### Calculated bulk modulus and band gap of crystals that contain sulfur

Each row gives the bulk modulus and band gap of one of 10 crystals that contain sulfur, as calculated with PBE in VASP.

```
crystal             bulk modulus (GPa)  band gap (eV)
K2BaS2 (P-3m1)                      25           2.67
Cd3Te2S (I-4m2)                     40           0.48
Sc3CuTeSeS3 (P-6)                   41           1.02
Zn2Hg2TeSe2S (R3m)                  46           0.00
Zn2Cd2TeS3 (P3m1)                   51           0.00
EuS (rock salt)                     53           0.00
PbSnS2 (P4/mmm)                     54           0.00
GeSn2S3 (P-3m1)                     57           0.00
AlInCu2S4 (P-3m1)                   66           1.19
CaHfS3 (R32)                        69           1.74
```

Bulk modulus does not follow band gap in any clear way across these crystals.